I ran r2SCAN+SOC calculations in the unnamed code for 15 crystals that contain gallium, and the table collects the resulting density and mean nearest-neighbour distance. I include the mean atomic mass for reference. It depends only on the formula.

```
crystal        structure  density (g/cm³)  mean atomic mass (u)  mean nearest-neighbour distance (Å)
La3GaO             Pm-3m             6.64                100.49                                 2.71
Ga3SbN4             P3m1             6.22                 48.37                                 1.97
Al3GaP4            P-43m             2.78                 34.32                                 2.37
GaIr                Pnma            14.35                130.97                                 2.52
Ga13Ge2             R-3m             5.00                 70.11                                 2.42
Ga3InSb2AsP           Cm             5.29                 84.18                                 2.49
CaGa2           P6_3/mmc             4.73                 59.84                                 2.76
GaSb         zinc blende             5.52                 95.74                                 2.66
AlGa3As3P           Pmm2             4.61                 61.49                                 2.43
Al2GaSb2As            Cm             4.54                 73.69                                 2.53
Ga7Sb3As2P2           P1             5.19                 76.08                                 2.45
Ga2CuIr           P4/mmm            12.11                 98.80                                 2.59
Ga3Sb2As            Imm2             5.47                 87.94                                 2.53
GaCu7              Fm-3m             9.05                 64.32                                 2.56
Ga3Au              Pm-3n             9.47                101.53                                 2.69
```

GaIr has the highest density here (14.35 g/cm³), while Al3GaP4 sits at the other end with 2.78 g/cm³. I see a general tendency for the mean atomic mass to be higher when the density is higher. It is a tendency, not a law. Ga3SbN4 and Al2GaSb2As break the pattern. With 6.22 g/cm³, Ga3SbN4 has the higher density (against 4.54 g/cm³ for Al2GaSb2As), while its mean atomic mass of 48.37 u is lower than the 73.69 u of Al2GaSb2As. The lower density of Al2GaSb2As compared with Ga3SbN4 comes down to volume alone. Its atoms are heavier, but they also take up more room, 26.959 Å³ per atom against 12.911 Å³. Dividing mean atomic mass by volume per atom gives the density, and the larger volume tips the balance.